Below are defect formation energy and gap between filled and empty levels of 14 point defects in crystals that contain zirconium. All values come from r2SCAN calculations in GPAW.

| crystal | crystal structure | defect | defect formation energy (eV) | gap between filled and empty levels (eV) |
|---|---|---|---|---|
| ZrTiPt2Sn2 | R3m | Pt-on-Zr antisite, cell of 24 atoms | 4.279 | 0.000 |
| ZrSnS4 | Pc | Sn-on-Zr antisite, cell of 24 atoms | 4.769 | 0.657 |
| Zr3TiO8 | I-42m | Ti-on-Zr antisite (8-fold site), cell of 24 atoms | 2.611 | 2.767 |
| Zr2SiGeO8 | I-4 | Ge-on-Zr antisite (site 2 of 2), cell of 24 atoms | 8.242 | 2.672 |
| Ba2ZrTiO6 | Fm-3m | Ti-on-Zr antisite, cell of 40 atoms | 1.091 | 2.843 |
| Zr3N4 | I-43d | F interstitial, cell of 29 atoms | 0.936 | 0.000 |
| ZrSiS | P4/nmm | Si vacancy, cell of 23 atoms | 1.940 | 0.000 |
| ZrSnSe2S2 | Cm | S interstitial, cell of 25 atoms | 0.419 | 0.128 |
| ZrCoBi | half-Heusler | Bi vacancy, cell of 23 atoms | 5.097 | 0.000 |
| ZrPtSi | Pnma | Zr vacancy, cell of 23 atoms | 3.936 | 0.000 |
| ZrO2 | P4_2/nmc | O vacancy, cell of 23 atoms | 6.310 | 1.342 |
| ZrSe2 | P2_1/c | Se vacancy (4-fold site), cell of 23 atoms | 1.137 | 0.051 |
| ZrTi2Pb3O9 | Pm | Pb vacancy (6-fold site), cell of 29 atoms | 4.063 | 1.179 |
| ZrSeO | P4/nmm | H interstitial, cell of 25 atoms | 2.222 | 0.000 |

The defect formation energy and the gap between filled and empty levels show no clear relation in this table. Separating the 3 crystals that contain selenium gives a mean defect formation energy of 1.259 eV for them and 3.934 eV for the rest. Defect energies are for neutral defects, with atoms exchanged with the pure elements.